This table covers 12 crystals of space group P-6m2. For each crystal it gives the formation energy and volume per atom. The values come from calculations with LAK, run in VASP.

| crystal | formation energy (eV/atom) | volume per atom (Å³) |
|---|---|---|
| V3MoN4 | -1.07 | 9.169 |
| ZrTiN2 | -1.69 | 11.109 |
| Nb5C2N3 | -0.88 | 11.397 |
| SrIr2PbO6 | -1.38 | 14.011 |
| SrPt2PbO6 | -1.29 | 14.582 |
| TiNbIr6 | -0.71 | 15.031 |
| SrSn2PbO6 | -1.82 | 15.460 |
| V2SiP2S2 | -0.33 | 16.710 |
| Al2AsP | -0.24 | 17.081 |
| V2SiAs2S2 | -0.08 | 18.227 |
| CsZnP | -0.57 | 29.467 |
| CsZnSb | -0.53 | 38.316 |

CsZnSb has the largest volume per atom in the table, at 38.316 Å³. V3MoN4 has the smallest, at 9.169 Å³. Where the volume per atom is larger, the formation energy is usually higher too. SrSn2PbO6 and V3MoN4 form an exception. SrSn2PbO6 has the larger volume per atom of the two, with 15.460 Å³ against 9.169 Å³. Its formation energy, however, is lower, with -1.82 eV/atom against -1.07 eV/atom. Consider the 3 crystals that contain nitrogen. Their volume per atom has a mean of 10.558 Å³. The other crystals have a mean volume per atom of 19.876 Å³.